The table lists the band gaps of 12 crystals of space group P1, as calculated with HSE06 in VASP 6.6.1. The crystal structures were relaxed beforehand with PBE. The mean atomic mass given in the table is derived from the formula, not from the calculations.

| crystal | mean atomic mass (u) | band gap (eV) |
|---|---|---|
| GeSnTeSe | 99.5 | 0.2 |
| TaNbP2 | 84.0 | 0.0 |
| ScAgTeS | 78.1 | 1.9 |
| LiCuAgTeS3I | 66.1 | 2.1 |
| ZrHfTi2S8 | 51.8 | 1.4 |
| Zr3HfO8 | 48.3 | 5.3 |
| Li3TaTe4O12 | 45.2 | 4.2 |
| Zr2HfTiO8 | 44.7 | 4.8 |
| BiSbAsPO10 | 42.6 | 2.6 |
| Li3NbTe4O12 | 40.8 | 4.2 |
| Li3VTe4O12 | 38.7 | 3.0 |
| MgZn3Si4N8 | 27.8 | 4.7 |

Crystals with a higher mean atomic mass tend to have a smaller band gap. Against this trend, the band gap of Zr3HfO8 (5.3 eV) is larger than that of Li3VTe4O12 (3.0 eV), even though the mean atomic mass of Zr3HfO8 (48.3 u) is higher than that of Li3VTe4O12 (38.7 u). For the 6 crystals that contain oxygen, the band gap averages 4.0 eV, whereas the remaining crystals average 1.7 eV.